PBE calculations in CP2K supply the density of states near the Fermi level and formation energy for the 8 crystals of space group P-62m of this table.

```
crystal,DOS within 0.2 eV of the Fermi level (states/eV per atom),formation energy (eV/atom)
MnAuP,0.73,0.00
Re3As2S3,0.62,0.27
CoMoGe,0.84,-0.02
TaN,0.10,-1.32
Zr3VRu3Si2,0.66,-0.72
Re3P2S3,0.75,0.10
Ti6Sn2B,0.69,-0.40
Re3Sb2S3,0.64,0.47
```

CoMoGe has the highest density of states near the Fermi level in the table (0.84 states/eV per atom). The lowest belongs to TaN (0.10 states/eV per atom). The formation energy does not follow the density of states near the Fermi level in any clear way here. The density of states near the Fermi level follows no single direction along Re3P2S3 0.75 states/eV per atom, Re3As2S3 0.62 states/eV per atom, Re3Sb2S3 0.64 states/eV per atom, where only one element changes down its group.